The data set covers 10 crystals of two elements. For each crystal it gives minimum direct gap, elastic constant C11 and elastic constant C12, calculated with WC using SIESTA 5.4.2.

| crystal | structure | minimum direct gap (eV) | C11 (GPa) | C12 (GPa) |
|---|---|---|---|---|
| BN | rock salt | 5.843 | 566.94 | 292.69 |
| ZnTe | zinc blende | 1.241 | 72.82 | 43.61 |
| MgS3 | P-42_1m | 1.437 | 102.91 | 62.74 |
| ZnS | P4_2/mnm | 2.404 | 69.51 | 74.21 |
| SnC | zinc blende | 0.852 | 196.15 | 85.35 |
| MgO | rock salt | 4.425 | 288.38 | 75.51 |
| KH | rock salt | 3.283 | 31.39 | 6.35 |
| AlF3 | ReO3 type | 8.290 | 228.65 | 59.73 |
| MgTe | wurtzite | 2.529 | 51.88 | 31.47 |
| Cu2S | Pn-3m | 1.508 | 73.97 | 75.33 |

The elastic constant C11 ranges from 31.39 GPa for KH to 566.94 GPa for BN. The elastic constants C11 mostly follow the elastic constants C12. A crystal with a higher elastic constant C12 usually has a higher elastic constant C11. Compare Cu2S with AlF3. The elastic constant C12 of Cu2S, 75.33 GPa, is higher than the 59.73 GPa of AlF3. The elastic constant C11 of Cu2S, 73.97 GPa, is lower than the 228.65 GPa of AlF3. This goes against the tendency. Compare ZnS with MgO. Their elastic constants C12 nearly match, at 74.21 GPa and 75.51 GPa. Their elastic constants C11 do not, at 69.51 GPa and 288.38 GPa.